Entries: 6 crystals that contain germanium. Columns: volume per atom, Young's modulus and effective hole mass, as calculated with r2SCAN+D3(BJ) in VASP 6.6.1.

<table>
<tr><th>crystal</th><th>structure</th><th>volume per atom (Å³)</th><th>Young's modulus (GPa)</th><th>hole mass (mₑ)</th></tr>
<tr><td>GeBiTe3</td><td>P-31m</td><td>34.085</td><td>31.90</td><td>0.372</td></tr>
<tr><td>SiGeBi2Te6</td><td>P31m</td><td>33.872</td><td>32.06</td><td>0.601</td></tr>
<tr><td>La2GeCl2</td><td>R-3m</td><td>30.582</td><td>38.70</td><td>0.879</td></tr>
<tr><td>Si3GeS8</td><td>I-42m</td><td>21.061</td><td>54.82</td><td>0.917</td></tr>
<tr><td>AlGePS</td><td>P3m1</td><td>21.781</td><td>59.23</td><td>0.451</td></tr>
<tr><td>MgGeAs2</td><td>I-42d</td><td>24.257</td><td>76.70</td><td>0.199</td></tr>
</table>

Where the Young's modulus is higher, the volume per atom is smaller in most cases. The comparison between MgGeAs2 and Si3GeS8 breaks the pattern. The Young's modulus is 76.70 GPa for MgGeAs2 and 54.82 GPa for Si3GeS8, but the volume per atom of MgGeAs2, 24.257 Å³, is larger than the 21.061 Å³ found for Si3GeS8. MgGeAs2 has the highest Young's modulus (76.70 GPa), GeBiTe3 the lowest (31.90 GPa).